# Point defects in crystals that contain aluminium: gap between filled and empty levels, defect formation energy and maximum shift of a host atom

The table lists gap between filled and empty levels, defect formation energy and maximum shift of a host atom for 7 point defects in crystals that contain aluminium, calculated with rVV10 in the unnamed plane-wave code.

```json
[
  {"crystal": "AlB5N6", "crystal structure": "Cm", "defect": "O interstitial, cell of 37 atoms", "gap between filled and empty levels (eV)": 1.718, "defect formation energy (eV)": 0.31, "max. shift of a host atom (Å)": 0.842},
  {"crystal": "Al3Ga5Se4S4", "crystal structure": "P3m1", "defect": "Al-on-Ga antisite (site 2 of 5), cell of 48 atoms", "gap between filled and empty levels (eV)": 0.754, "defect formation energy (eV)": -0.40, "max. shift of a host atom (Å)": 0.078},
  {"crystal": "AlGa7Se5S3", "crystal structure": "P3m1", "defect": "S-on-Se antisite (site 5 of 5), cell of 48 atoms", "gap between filled and empty levels (eV)": 0.715, "defect formation energy (eV)": -0.41, "max. shift of a host atom (Å)": 0.056},
  {"crystal": "Al4TeSeS2", "crystal structure": "P3m1", "defect": "S vacancy (site 2 of 2), cell of 71 atoms", "gap between filled and empty levels (eV)": 0.362, "defect formation energy (eV)": 4.06, "max. shift of a host atom (Å)": 0.154},
  {"crystal": "AlGa2Te3", "crystal structure": "C2/m", "defect": "Xe interstitial, cell of 37 atoms", "gap between filled and empty levels (eV)": 0.276, "defect formation energy (eV)": 3.36, "max. shift of a host atom (Å)": 1.413},
  {"crystal": "AlGe2SbTe5", "crystal structure": "P3m1", "defect": "Li interstitial, cell of 37 atoms", "gap between filled and empty levels (eV)": 0.000, "defect formation energy (eV)": -0.86, "max. shift of a host atom (Å)": 0.212},
  {"crystal": "Li3AlGa2Se3S3", "crystal structure": "Cm", "defect": "Li vacancy (site 2 of 2), cell of 35 atoms", "gap between filled and empty levels (eV)": 0.000, "defect formation energy (eV)": 2.47, "max. shift of a host atom (Å)": 0.115}
]
```

No clear relation between gap between filled and empty levels and maximum shift of a host atom shows in this table. The 3 crystals that contain tellurium have a mean gap between filled and empty levels of 0.213 eV, the rest 0.797 eV. The defect energies are for neutral defects, with atoms exchanged with the pure elements.